Listed here are 13 films with (010) faces together with their ionisation energy and band gap. The calculations used LDA as implemented in VASP.

| crystal | crystal structure | film | ionisation energy (eV) | band gap (eV) |
|---|---|---|---|---|
| CeRhAs(010) | Pnma | 6.5 Å | 3.8 | 0.147 |
| SiSn(010) | Imm2 | 6.3 Å, H-capped | 4.4 | 0.315 |
| ZnCd2Hg3Te6(010) | Cm | 20.2 Å | 5.1 | 0.550 |
| Bi3SbTe4S2(010) | Cm | 6.3 Å | 5.1 | 0.574 |
| V2O5(010) | Pmmn | 5.8 Å | 6.6 | 1.023 |
| GeSe2(010) | Fdd2 | 9.7 Å | 6.0 | 1.303 |
| GaAlAs2(010) | Cm | 9.9 Å | 5.5 | 1.310 |
| TiSiO4(010) | Cmmm | 6.2 Å | 8.1 | 1.370 |
| Ga2S3(010) | Cc | 9.5 Å | 6.3 | 1.861 |
| TiO2(010) | Pnma | 9.2 Å | 7.7 | 3.006 |
| Sc2TiSiO7(010) | Cm | 4.3 Å | 5.6 | 3.234 |
| ZrTiO4(010) | Pc | 4.9 Å | 8.0 | 3.291 |
| ZrHfO4(010) | Pc | 10.0 Å | 7.4 | 3.449 |

At the top of the range in band gap stands ZrHfO4(010) with 3.449 eV. At the bottom stands CeRhAs(010) with 0.147 eV. Crystals with a higher ionisation energy mostly have a larger band gap as well. V2O5(010) and Sc2TiSiO7(010) go against this: V2O5(010) has the higher ionisation energy of the two (6.6 eV against 5.6 eV), yet its band gap is smaller, 1.023 eV against 3.234 eV. TiSiO4(010) and ZrTiO4(010) have nearly the same ionisation energy, 8.1 eV and 8.0 eV, but clearly different band gaps, 1.370 eV and 3.291 eV.